The rows hold 11 crystals of space group P4/mmm. Their densities of states near the Fermi level are calculated values, obtained with PBE in CP2K 2026.2. All crystal structures had been relaxed with PBEsol before these calculations. Mean atomic masses follow from the formulas. They are not results of the calculations.

| crystal | mean atomic mass (u) | DOS within 0.2 eV of the Fermi level (states/eV per atom) |
|---|---|---|
| PtRhW6 | 175 | 0.86 |
| NiPt2Os | 160 | 1.27 |
| Ta3Ru2 | 149 | 0.95 |
| ZnAlRe2 | 116 | 0.92 |
| AlAuPd6 | 108 | 0.91 |
| Fe6AuPt | 91 | 0.96 |
| NbSnPb2O6 | 72 | 0.35 |
| LaTaGe2O6 | 56 | 0.28 |
| Ga2Ni2N | 54 | 0.55 |
| TiAl6W | 49 | 0.32 |
| Sr2ZrNbO6 | 46 | 0.21 |

The density of states near the Fermi level ranges from 0.21 states/eV per atom for Sr2ZrNbO6 to 1.27 states/eV per atom for NiPt2Os. Crystals with a higher density of states near the Fermi level tend to have a higher mean atomic mass. Fe6AuPt and PtRhW6 go against this. Fe6AuPt has the higher density of states near the Fermi level (0.96 states/eV per atom against 0.86 states/eV per atom) but the lower mean atomic mass (91 u against 175 u). In density of states near the Fermi level, Ta3Ru2 and Fe6AuPt are close, at 0.95 states/eV per atom and 0.96 states/eV per atom. In mean atomic mass they are far apart, at 149 u and 91 u. The mean density of states near the Fermi level is 0.28 states/eV per atom for the 3 crystals that contain oxygen, and 0.84 states/eV per atom for the rest.